## Bulk modulus and elastic constant C13 of crystals of space group R-3m

The bulk modulus and elastic constant C13 in this table come from SevenNet-0+D3(BJ) calculations in SevenNet and cover 8 crystals of space group R-3m.

```
crystal     bulk modulus (GPa)  C13 (GPa)
Y4HfSi3O14                 219     168.69
Y6ScInN8                   159      99.27
BiSbTeSe2                   43      33.34
CsNaF2                      31      21.03
Cs2CdS2O6                   31      14.18
RbKSn2O3                    23       2.38
CdBr2                       19       9.67
CdI2                        18       9.59
```

Bulk modulus ranges from 18 GPa for CdI2 up to 219 GPa for Y4HfSi3O14. I see a general tendency for a higher bulk modulus to go with a higher elastic constant C13. One case against the trend: for RbKSn2O3 the bulk modulus is 23 GPa and the elastic constant C13 is 2.38 GPa, for CdBr2 the bulk modulus is 19 GPa and the elastic constant C13 is 9.67 GPa. The higher bulk modulus here comes with the lower elastic constant C13. Of the entries, 3 contain cadmium. Their mean bulk modulus is 23 GPa, while the other crystals come to 95 GPa.